Calculations with PBEsol in the unnamed plane-wave code gave density and density of states near the Fermi level for 11 crystals of space group Cm, as tabulated below.

```
crystal     density (g/cm³)  DOS within 0.2 eV of the Fermi level (states/eV per atom)
Si3Ge4Sn              4.465                                                      0.061
Al2In3SbN4            5.955                                                      0.146
TaSi3C4               6.098                                                      0.285
AlIn4Sb2N3            6.538                                                      0.246
ZnSnTe2               6.638                                                      0.237
GeSn3Pb4              7.183                                                      0.180
GeSnPb3               7.480                                                      0.232
ZrCu                  7.618                                                      0.979
CoCu5Pt              11.442                                                      0.716
Ta5SbAs3             12.453                                                      0.330
NbW2CN2              13.441                                                      0.303
```

The table shows a tendency for density to be higher where density of states near the Fermi level is higher. The tendency does not hold for TaSi3C4 and GeSn3Pb4. With density of states near the Fermi level values of 0.285 states/eV per atom and 0.180 states/eV per atom, the density of TaSi3C4 is lower: 6.098 g/cm³ against 7.183 g/cm³. Mean density is 6.441 g/cm³ for the 4 crystals that contain tin and 9.078 g/cm³ for the rest.